Table of density of states near the Fermi level, substitution energy, change in volume per atom and distance to the site's neighbours for point defects in crystals that contain germanium

This table holds calculated density of states near the Fermi level, substitution energy, change in volume per atom and distance to the site's neighbours for 6 point defects in crystals that contain germanium. The calculations used LDA and were run in the unnamed plane-wave code.

| crystal | crystal structure | defect | DOS within 0.4 eV of the Fermi level (states/eV per atom) | substitution energy (eV) | change in volume (%) | mean distance to neighbours (Å) |
|---|---|---|---|---|---|---|
| Si3Ge4Sn | P3m1 | Bi-doped, cell of 32 atoms | 0.166 | 1.19 | 2.07 | 2.7494 |
| BaGe | Cmcm | K-doped, cell of 32 atoms | 0.428 | 1.03 | -0.12 | 3.7664 |
| WSiGe | Cmmm | As-doped, cell of 36 atoms | 0.216 | 0.96 | 0.65 | 2.6848 |
| Si4Ge2C | Cm | Co-doped, cell of 28 atoms | 0.156 | 0.60 | -2.65 | 1.8447 |
| Pt2SiGe | Pmc2_1 | Ga-doped, cell of 32 atoms | 0.244 | -0.72 | -0.28 | 2.6348 |
| Si4Ge3C | Cm | N-doped, cell of 32 atoms | 0.130 | -2.09 | 0.45 | 2.1220 |

The distance to the site's neighbours and the substitution energy tend to move together in this set: crystals with a larger distance to the site's neighbours usually have a higher substitution energy. An exception to this is K-doped BaGe. Its distance to the site's neighbours (3.7664 Å) is larger than that of Bi-doped Si3Ge4Sn (2.7494 Å), yet its substitution energy (1.03 eV) is lower than the 1.19 eV of Bi-doped Si3Ge4Sn. A pair with almost equal distance to the site's neighbours is As-doped WSiGe and Ga-doped Pt2SiGe, at 2.6848 Å and 2.6348 Å. Their substitution energy differs clearly, at 0.96 eV and -0.72 eV. The defects are neutral, and their energies are for atoms exchanged with the pure elements.